Entropy at 298 K, bulk modulus and longitudinal speed of sound of crystals that contain palladium from calculation

We calculated the entropy at 298 K, bulk modulus and longitudinal speed of sound of 12 crystals that contain palladium using PET-OMAD-S as implemented in UPET 0.3.1, and the results are collected in the following table. Unlike the other columns, the mean atomic mass was obtained from the formula rather than from the calculations.

```
crystal,mean atomic mass (u),entropy at 298 K (J/(K·mol of atoms)),bulk modulus (GPa),longitudinal speed of sound (km/s)
PdSi (Pnma),67,28.93,158.3,5.6
TiPd3 (Cu3Au type),92,33.59,188.6,5.5
Pd3Rh (Cu3Au type),106,33.87,209.6,5.0
CuPd3 (Cu3Au type),96,34.48,179.9,4.6
AgPd3 (Cu3Au type),107,36.05,158.3,4.3
Mg4AgPd3Sb4 (P-43m),84,36.47,77.8,4.1
TiAlPd2 (Heusler),72,36.79,158.3,5.1
AuPd3 (Cu3Au type),129,37.40,173.0,4.0
PdPt3 (Cu3Au type),173,38.32,254.4,4.1
ScPd (CsCl type),76,39.29,113.0,4.7
SrPd2 (cubic Laves),100,41.06,90.4,4.0
BaPd (Cmcm),122,52.16,33.3,2.7
```

The entropy at 298 K tends to decrease as the longitudinal speed of sound increases, so that crystals whose longitudinal speed of sound is higher mostly show a lower entropy at 298 K. For ScPd and Mg4AgPd3Sb4 the tendency does not hold. With 4.7 km/s, the longitudinal speed of sound of ScPd is higher than the 4.1 km/s of Mg4AgPd3Sb4, yet its entropy at 298 K, 39.29 J/(K·mol of atoms), is higher than 36.47 J/(K·mol of atoms). An additional exception appears for TiAlPd2 and CuPd3, where the higher longitudinal speed of sound belongs to TiAlPd2 (5.1 km/s, as opposed to 4.6 km/s) even though the entropy at 298 K of TiAlPd2 is higher (36.79 J/(K·mol of atoms) compared with 34.48 J/(K·mol of atoms)). The series CuPd3 34.48 J/(K·mol of atoms), AgPd3 36.05 J/(K·mol of atoms), AuPd3 37.40 J/(K·mol of atoms) shows an entropy at 298 K that increases with every step down the group of the changing element. Among the crystals in the table, BaPd has the highest entropy at 298 K (52.16 J/(K·mol of atoms)), whereas PdSi has the lowest (28.93 J/(K·mol of atoms)).